### Calculated maximum zone-centre phonon frequency without LO shift and density of crystals that contain nitrogen

We calculated the maximum zone-centre phonon frequency without LO shift and density of 11 crystals that contain nitrogen. The method was PET-OMAD-S, and the program was UPET 0.3.1.

| crystal | structure | max. phonon at Γ, no LO shift (cm⁻¹) | density (g/cm³) |
|---|---|---|---|
| CaGeBN | P4/nmm | 1291.8 | 4.147 |
| HfSi5N8 | Pm | 1087.9 | 4.468 |
| Zn4Si3GeN8 | P-4 | 909.5 | 5.245 |
| Ge3N4 | I-43d | 832.2 | 5.761 |
| ScAlInN3 | P-3m1 | 683.3 | 5.947 |
| Ti2NbN2 | R3m | 592.9 | 6.365 |
| CsRbW4N12 | F-43m | 859.0 | 6.374 |
| In7As2N5 | R3m | 551.9 | 6.559 |
| Zr2HfN3 | P-3m1 | 550.7 | 9.577 |
| ZrHf4N5 | I4/m | 554.5 | 12.694 |
| Ta5WN6 | Cm | 711.5 | 14.580 |

The maximum zone-centre phonon frequency without LO shift ranges from 550.7 cm⁻¹ for Zr2HfN3 to 1291.8 cm⁻¹ for CaGeBN. In most cases, a crystal with a higher maximum zone-centre phonon frequency without LO shift has a lower density. This is a tendency, not a law. Among the departures from this tendency is Ta5WN6. Its maximum zone-centre phonon frequency without LO shift of 711.5 cm⁻¹ exceeds the 551.9 cm⁻¹ of In7As2N5, whereas its density (14.580 g/cm³) is higher than the 6.559 g/cm³ found for In7As2N5. The maximum zone-centre phonon frequency without LO shift is almost equal for In7As2N5 (551.9 cm⁻¹) and ZrHf4N5 (554.5 cm⁻¹). The density is not: 6.559 g/cm³ for In7As2N5, 12.694 g/cm³ for ZrHf4N5.